Calculated minimum optical phonon frequency, maximum zone-centre phonon frequency without LO shift and elastic constant C13 for crystals that contain iron

This memo covers 14 crystals that contain iron. For each one the table gives minimum optical phonon frequency, maximum zone-centre phonon frequency without LO shift and elastic constant C13, as calculated with EAM in LAMMPS 22 Jul 2025.

| crystal | structure | min. optical phonon at Γ (cm⁻¹) | max. phonon at Γ, no LO shift (cm⁻¹) | C13 (GPa) |
|---|---|---|---|---|
| Fe2CoNi | R-3m | 80.67 | 294.9 | 77 |
| Fe5Co4Ni | R-3m | 103.24 | 286.2 | 93 |
| Fe3Co2Pt | P-3m1 | 120.82 | 294.4 | 139 |
| FeCo3Pt2 | P3m1 | 23.50 | 309.9 | 146 |
| FeCo2Ni3 | P4mm | 106.93 | 314.0 | 146 |
| Fe4CoNi2Pt | P4/mmm | 106.03 | 294.5 | 146 |
| Fe7Co4Ni3 | P4mm | 61.71 | 283.6 | 149 |
| FeNiPd2 | P4/mmm | 134.91 | 248.6 | 154 |
| FeCoPd | I4mm | 144.55 | 259.0 | 160 |
| Fe5Co4Ni3Pt2 | P4mm | 51.58 | 291.2 | 172 |
| FeCo3Pt4 | P-4m2 | 92.92 | 257.8 | 201 |
| Fe3Co2Pt7 | P-4m2 | 63.01 | 227.1 | 214 |
| FeAuPt2 | P4/mmm | 94.61 | 196.6 | 220 |
| Fe2CoPt5 | P4/mmm | 65.24 | 227.3 | 221 |

FeCoPd comes out on top for minimum optical phonon frequency with 144.55 cm⁻¹, while FeCo3Pt2 sits at the bottom with 23.50 cm⁻¹. Knowing the minimum optical phonon frequency of a crystal here tells you little about its elastic constant C13.